## Crystals of two elements: density and volume per atom

For 7 crystals of two elements I have computed the density and volume per atom with PBEsol+D3(BJ), using GPAW. The results are collected in the table below. Unlike the other columns, the mean atomic mass requires no calculation of the kind described here, since it is fixed by the formula.

| crystal | structure | mean atomic mass (u) | density (g/cm³) | volume per atom (Å³) |
|---|---|---|---|---|
| MgS3 | Pmm2 | 30.1 | 2.9 | 17.40 |
| TiAl3 | Pmm2 | 32.2 | 3.5 | 15.27 |
| TlCl | CsCl type | 119.9 | 7.9 | 25.23 |
| PbF2 | fluorite | 81.7 | 8.2 | 16.50 |
| PbTe | rock salt | 167.4 | 8.7 | 31.78 |
| PbTe | CsCl type | 167.4 | 9.9 | 28.01 |
| CuAu | P4/mmm | 130.3 | 15.6 | 13.90 |

The highest density in the table belongs to CuAu and the lowest to MgS3. Looking down the table, I see that the crystals with a higher mean atomic mass mostly show a higher density too. Consider PbTe (rock salt) and CuAu. The mean atomic mass is 167.4 u for PbTe (rock salt) and 130.3 u for CuAu, so PbTe (rock salt) has the higher mean atomic mass. Its density, however, is lower: 8.7 g/cm³, as against 15.6 g/cm³. One might expect PbTe (rock salt), with its heavier atoms, to be denser than CuAu. It is not, because each atom in PbTe (rock salt) occupies 31.78 Å³, compared with 13.90 Å³ in CuAu, and this extra volume more than offsets the extra mass.